# Calculated mean nearest-neighbour distance, formation energy and maximum zone-centre phonon frequency without LO shift of crystals of three elements

This section reports mean nearest-neighbour distance, formation energy and maximum zone-centre phonon frequency without LO shift of 13 crystals of three elements, computed with LDA in SIESTA 5.4.2.

```
crystal   structure  mean nearest-neighbour distance (Å)  formation energy (eV/atom)  max. phonon at Γ, no LO shift (cm⁻¹)
Zn3Te2Se       Imm2                                 2.51                      -0.322                                230.48
Fe2PdPt        Pmmm                                 2.62                      -0.089                                250.95
Sn3Se5S        P31m                                 2.67                      -0.396                                282.61
ZnPbS2         Pmmn                                 2.56                      -0.625                                289.25
MgGeAs2       I-42d                                 2.48                      -0.239                                301.79
LiGa2Au     Heusler                                 2.71                      -0.345                                302.82
MgAuP         P-62m                                 2.57                      -0.344                                328.85
GaAlAs2       P-4m2                                 2.45                      -0.414                                375.79
MgSiAs2       I-42d                                 2.41                      -0.308                                395.48
YTlO3           R32                                 2.21                      -2.534                                561.08
HfMoN2        P-3m1                                 2.19                      -1.525                                600.16
YSc2N3        P-3m1                                 2.27                      -2.453                                627.65
CdSiO3          R-3                                 1.86                      -2.501                                787.67
```

Fe2PdPt has the highest formation energy in this set (-0.089 eV/atom). The lowest value is that of YTlO3 (-2.534 eV/atom). Crystals with a higher formation energy tend to have a lower maximum zone-centre phonon frequency without LO shift, though not in every case.

MgSiAs2 and ZnPbS2 do not follow this tendency. MgSiAs2 has the higher formation energy (-0.308 eV/atom against -0.625 eV/atom), but its maximum zone-centre phonon frequency without LO shift (395.48 cm⁻¹) is higher than that of ZnPbS2 (289.25 cm⁻¹). With almost equal formation energies, -2.534 eV/atom for YTlO3 and -2.501 eV/atom for CdSiO3, the two crystals differ clearly in maximum zone-centre phonon frequency without LO shift, at 561.08 cm⁻¹ and 787.67 cm⁻¹.